Calculations with SevenNet-l3i5 in SevenNet 0.13.0 gave the density and mean nearest-neighbour distance of the 11 crystals that contain hafnium listed here. The mean atomic mass required no calculation. It was determined from the formula of each crystal.

\begin{tabular}{lrrr}
\hline
crystal & density (g/cm³) & mean atomic mass (u) & mean nearest-neighbour distance (Å) \\
\hline
HfV3O8 (Pm) & 3.58 & 38.28 & 1.83 \\
ScHf3Al12 (P4mm) & 5.42 & 56.51 & 2.84 \\
HfTiO4 (P2/c) & 6.20 & 48.39 & 1.96 \\
HfSi2N4 (Cc) & 6.32 & 41.53 & 1.77 \\
Sr2ZrHfO6 (C2/m) & 6.35 & 54.09 & 2.18 \\
BaSrZrHfO6 (Cm) & 6.70 & 59.07 & 2.21 \\
Hf2TiSiO8 (Imm2) & 7.07 & 46.74 & 1.89 \\
ZrHf2SiO8 (Amm2) & 7.46 & 50.36 & 1.92 \\
HfTi2WSi4 (Pm) & 7.74 & 71.30 & 2.50 \\
Hf3Nb3Al2C4 (P3m1) & 8.75 & 76.35 & 2.34 \\
Hf4W2C3N3 (Pm) & 13.91 & 96.64 & 2.18 \\
\hline
\end{tabular}

As a tendency, the mean atomic mass was higher for crystals with a larger mean nearest-neighbour distance. One exception was ScHf3Al12: its mean nearest-neighbour distance was larger than that of Hf4W2C3N3 (2.84 Å against 2.18 Å), yet its mean atomic mass was lower (56.51 u against 96.64 u). A similar mean nearest-neighbour distance did not mean a similar mean atomic mass: BaSrZrHfO6 and Hf4W2C3N3 had 2.21 Å and 2.18 Å, yet 59.07 u and 96.64 u. At 2.84 Å, ScHf3Al12 showed the largest mean nearest-neighbour distance of the table. HfSi2N4 showed the smallest mean nearest-neighbour distance, at 1.77 Å.